## Results for films that contain strontium: work function and density of states near the Fermi level

This table gives calculated values of the work function and density of states near the Fermi level for 7 films that contain strontium. The calculations used PBE+D3(BJ) and were carried out in GPAW 26.7.0. The calculations rest on crystal structures obtained beforehand by relaxation with PBEsol.

| crystal | crystal structure | film | work function (eV) | DOS within 0.2 eV of the Fermi level (states/eV per atom) |
|---|---|---|---|---|
| Ba3Sr(110) | Fm-3m | 6.8 Å | 2.433 | 1.5 |
| Sr4AuHgC2(001) | – | 10 Å, Hg at the surface | 2.826 | 1.1 |
| Sr2AuC(001) | – | 10 Å, Au at the surface | 2.865 | 1.0 |
| Sr2SnSbP2(100) | – | 9 Å, Sb at the surface | 3.620 | 0.5 |
| Sr2CdSnP2(100) | – | 9 Å, Cd at the surface | 3.643 | 0.4 |
| SrSnP(100) | – | 9 Å, Sn at the surface | 3.370 | 0.3 |
| Sr2GaSnP2(100) | – | 9 Å, Ga at the surface | 3.125 | 0.3 |

The work function and the density of states near the Fermi level vary largely in opposite directions: a larger work function usually coincides with a lower density of states near the Fermi level. Sr2SnSbP2(100) and Sr2GaSnP2(100) do not follow the tendency. The work function is 3.620 eV for Sr2SnSbP2(100) and 3.125 eV for Sr2GaSnP2(100), so larger for Sr2SnSbP2(100), while the density of states near the Fermi level of Sr2SnSbP2(100) (0.5 states/eV per atom) is higher than that of Sr2GaSnP2(100) (0.3 states/eV per atom). The work function ranges from 2.433 eV for Ba3Sr(110) to 3.643 eV for Sr2CdSnP2(100). On average, the work function is 3.439 eV for the 4 crystals that contain tin and 2.708 eV for the others.